For this part of the work we calculated the mean nearest-neighbour distance, density and formation energy of 9 crystals that contain carbon, using PBEsol as implemented in VASP, and the results are collected in the table below. Unlike the other columns, the mean atomic mass was not calculated but taken from the formula of each crystal.

```
crystal,mean nearest-neighbour distance (Å),mean atomic mass (u),density (g/cm³),formation energy (eV/atom)
Ti2VCN2 (C2),2.05,31,5.6,-1.43
Hf3C2N (C2/m),2.27,96,13.3,-1.41
Ti5Al2C3 (R-3m),2.24,33,4.2,-0.81
Zr2Ge2PbC (I-4m2),2.48,91,6.9,0.05
TaW3C2 (P6_3/mmc),2.25,126,16.4,0.12
Au2SnCO (Amm2),2.05,108,11.3,0.37
SiGeSn3C3 (P3m1),2.03,62,6.1,0.43
W2Ge3C5 (I-4m2),1.99,65,8.7,0.56
TiSn2C3 (P3m1),1.96,54,6.2,1.06
```

Of all the entries, TiSn2C3 shows the highest formation energy, namely 1.06 eV/atom, and Ti2VCN2 the lowest, namely -1.43 eV/atom. The table suggests that a larger mean nearest-neighbour distance goes, more often than not, with a lower formation energy. Against this trend, Zr2Ge2PbC combines a larger mean nearest-neighbour distance than Ti2VCN2 (2.48 Å versus 2.05 Å) with a formation energy that is higher (0.05 eV/atom versus -1.43 eV/atom). Taking the mean formation energy separately, we obtain 0.62 eV/atom for the 3 crystals that contain tin and -0.49 eV/atom for all others. Ti2VCN2 and SiGeSn3C3 have almost the same mean nearest-neighbour distance (2.05 Å and 2.03 Å), yet their formation energy differs clearly, at -1.43 eV/atom and 0.43 eV/atom.